The ionisation energy and minimum direct gap of 10 films that contain scandium follow, all computed in VASP 6.6.1 with PBE.

| crystal | crystal structure | film | ionisation energy (eV) | minimum direct gap (eV) |
|---|---|---|---|---|
| Y2ScInN4(11-20) | R-3m | 8.5 Å | 3.40 | 0.5 |
| Sc3In2N5(110) | I4/mmm | 9.2 Å | 4.16 | 0.7 |
| Sc2SeC(11-20) | P3m1 | 5.7 Å | 3.66 | 0.9 |
| Sc5InN6(010) | C2/m | 9.7 Å | 3.62 | 1.0 |
| Sc4AlInN6(010) | Pmmn | 9.4 Å | 3.49 | 1.2 |
| ScAl2N3(10-10) | P-3m1 | 9.1 Å | 4.10 | 1.4 |
| Ba2ScTaS6(11-20) | R-3 | 7.1 Å | 5.95 | 1.6 |
| ScAgS2(11-20) | R3m | 7.5 Å | 5.79 | 1.8 |
| Sc2GaN3(10-10) | P-3m1 | 5.5 Å | 5.32 | 2.2 |
| ScHO2(010) | Pnma | 6.5 Å | 6.25 | 4.2 |

Of all entries, Y2ScInN4(11-20) shows the lowest ionisation energy, 3.40 eV, and ScHO2(010) the highest ionisation energy, 6.25 eV. Sorting by ionisation energy roughly sorts by minimum direct gap too: the higher the ionisation energy, the larger the minimum direct gap, on the whole. Compare Sc3In2N5(110) with Sc4AlInN6(010): the ionisation energy of Sc3In2N5(110) is higher at 4.16 eV (against 3.49 eV), but its minimum direct gap of 0.7 eV is smaller than the 1.2 eV of Sc4AlInN6(010). The mean ionisation energy is 3.67 eV for the 4 crystals that contain indium and 5.18 eV for all others.